Ionisation energy, electron affinity and band gap for a set of sheets that contain oxygen

The table below lists the ionisation energy, electron affinity and band gap of 12 sheets that contain oxygen, as calculated with PBE+D3(BJ) in CP2K 2026.2.

| crystal | form | ionisation energy (eV) | electron affinity (eV) | band gap (eV) |
|---|---|---|---|---|
| H3OF | 2 layers | 9.0 | 1.7 | 7.30 |
| AlOF | 3 layers | 8.3 | 2.6 | 5.64 |
| NaBH4O4 | single layer | 5.9 | 0.8 | 5.14 |
| Li2TeO3 | single layer | 5.4 | 1.5 | 3.91 |
| As2O3 | 2 layers | 6.0 | 2.4 | 3.63 |
| MgSn2O3 | single layer | 4.6 | 2.5 | 2.12 |
| SI2O6 | 2 layers | 7.3 | 5.4 | 1.92 |
| SnO2 | parallel, O over O | 8.6 | 6.7 | 1.89 |
| IO3 | single layer | 8.5 | 6.8 | 1.68 |
| Hg6Si2O7 | 2 layers | 5.8 | 4.2 | 1.65 |
| Tl2O | turned 180°, Tl over a deeper Tl | 4.7 | 3.8 | 0.93 |
| Bi2S2O | 2 layers | 5.2 | 4.5 | 0.68 |

Of the crystals listed, H3OF has the largest band gap (7.30 eV), while Bi2S2O has the smallest band gap (0.68 eV). On the whole, a larger band gap is accompanied by a smaller electron affinity, though some exceptions occur. If SI2O6 is compared with Tl2O, the tendency is seen to be reversed. The band gap of SI2O6 (1.92 eV) is larger than that of Tl2O (0.93 eV), whereas its electron affinity (5.4 eV) is larger than that of Tl2O (3.8 eV). A similar band gap does not guarantee a similar electron affinity. For IO3 and Hg6Si2O7, the band gap is 1.68 eV and 1.65 eV, but the electron affinity is 6.8 eV and 4.2 eV.